## Computed formation energy, maximum atomic spin moment and volume per atom for crystals of space group C2/m

All formation energy, maximum atomic spin moment and volume per atom values for the 9 crystals of space group C2/m below were calculated in VASP 6.6.1 at the PBE level. The densities here are likely slightly too low, as PBE usually gives volumes slightly larger than measured.

```
crystal       formation energy (eV/atom)  max. spin moment of an atom (μB)  volume per atom (Å³)
LuAg2RuO4                          -1.43                              0.76                 14.22
Na2CoPbO4                          -1.15                              2.61                 12.55
Ba2ZnCoP3                          -0.69                              0.00                 23.18
Ti3V3Ge5                           -0.55                              0.00                 15.00
AlNi5                              -0.27                              0.22                 11.17
La7Co4C9                           -0.18                              0.00                 16.88
Fe7Co4Mo6C5                        -0.01                              2.22                 10.68
Mn4Fe11Mo2C5                        0.03                              2.19                 10.09
K4Co8Sn                             0.58                              1.82                 21.61
```

The formation energy ranges from -1.43 eV/atom for LuAg2RuO4 up to 0.58 eV/atom for K4Co8Sn. No consistent pattern links the formation energy to the maximum atomic spin moment among the crystals listed. A mean formation energy of -0.05 eV/atom is found for the 3 crystals that contain carbon, against -0.58 eV/atom for all other entries.